Calculated mean nearest-neighbour distance, band gap and electron affinity of films with (11-20) faces that contain sulfur

The table lists mean nearest-neighbour distance, band gap and electron affinity for 7 films with (11-20) faces that contain sulfur, calculated with PBE+D3(BJ) in SIESTA 5.4.2.

| crystal | crystal structure | film | mean nearest-neighbour distance (Å) | band gap (eV) | electron affinity (eV) |
|---|---|---|---|---|---|
| CdZnS2(11-20) | – | 8 Å, S at the surface | 2.3654 | 2.412 | 3.66 |
| ZnHgSeS(11-20) | P3m1 | 4.1 Å | 2.3944 | 2.378 | 3.72 |
| Zn2Cd2TeS3(11-20) | – | 8 Å, Te at the surface | 2.4093 | 2.375 | 3.38 |
| MgCdSeS(11-20) | P3m1 | 12.5 Å | 2.4886 | 2.271 | 3.92 |
| CdHgS2(11-20) | P3m1 | 4.2 Å | 2.4964 | 2.188 | 3.84 |
| Cd2SeS(11-20) | P3m1 | 8.6 Å | 2.5500 | 1.870 | 4.19 |
| Ba2SO(11-20) | R-3m | 8.3 Å | 2.6339 | 2.567 | 0.52 |

The electron affinity is largest for Cd2SeS(11-20), at 4.19 eV, and smallest for Ba2SO(11-20), at 0.52 eV. Crystals with a larger band gap mostly have a smaller electron affinity. CdZnS2(11-20) and Zn2Cd2TeS3(11-20) break the pattern. The band gap of CdZnS2(11-20) is larger (2.412 eV against 2.375 eV), but its electron affinity is larger (3.66 eV against 3.38 eV). The 3 crystals that contain selenium have a mean electron affinity of 3.94 eV. The others average 2.85 eV.